## Calculated density and density of states near the Fermi level for crystals of space group P3m1

What follows is a table of 8 crystals of space group P3m1. The density and density of states near the Fermi level in it were calculated at the r2SCAN+rVV10 level with the unnamed plane-wave code. Unlike the other columns, the mean atomic mass is simply worked out from the formula.

```
crystal     mean atomic mass (u)  density (g/cm³)  DOS within 0.2 eV of the Fermi level (states/eV per atom)
WSiC2                         59            8.567                                                       0.36
SnBiBr                       136            7.542                                                       0.42
TaSi3Ge2C2                    54            6.090                                                       0.34
SiSn3C2                       68            6.016                                                       0.27
HfSi3Ge2C2                    54            6.004                                                       0.26
TiSi3SnC3                     36            4.295                                                       0.21
Ti2CrSe2S4                    48            4.115                                                       0.32
Si5GeC4                       26            3.430                                                       0.16
```

The density ranges from 3.430 g/cm³ for Si5GeC4 up to 8.567 g/cm³ for WSiC2. Looking down the columns, crystals with a higher mean atomic mass usually also show a higher density. SnBiBr and WSiC2 go against the trend. The mean atomic mass is higher for SnBiBr (136 u versus 59 u), but the density of SnBiBr (7.542 g/cm³) is lower than that of WSiC2 (8.567 g/cm³). Why is SnBiBr less dense than WSiC2 when its atoms are heavier? Each atom takes up more space, 29.914 Å³ against 11.434 Å³, and that more than makes up for the extra mass.